We calculated change in volume per atom, density of states near the Fermi level and distance to the site's neighbours for 6 arsenic-doped crystals that contain nitrogen. All values come from HSE06 calculations carried out in the unnamed plane-wave code.

```
crystal  crystal structure                      defect  change in volume (%)  DOS within 0.4 eV of the Fermi level (states/eV per atom)  mean distance to neighbours (Å)
NbN                WC type  As-doped, cell of 36 atoms                  0.28                                                      0.086                            2.358
HfN              rock salt  As-doped, cell of 54 atoms                  2.52                                                      0.256                            2.465
Y4TaN5                  I4  As-doped, cell of 40 atoms                  3.53                                                      0.175                            2.604
Sc3GeN2           P6_3/mmc  As-doped, cell of 36 atoms                  3.94                                                      0.164                            2.500
MoN                WC type  As-doped, cell of 36 atoms                  4.07                                                      0.383                            2.384
Hf8CN4                R-3m  As-doped, cell of 26 atoms                  4.52                                                      0.346                            2.470
```

The highest density of states near the Fermi level in the table belongs to As-doped MoN (0.383 states/eV per atom), the lowest to As-doped NbN (0.086 states/eV per atom). There is a general tendency for a higher density of states near the Fermi level to go with a larger change in volume per atom. The comparison of As-doped HfN with As-doped Sc3GeN2 runs against the tendency: the density of states near the Fermi level of As-doped HfN is higher (0.256 states/eV per atom against 0.164 states/eV per atom), whereas its change in volume per atom is smaller (2.52 % against 3.94 %).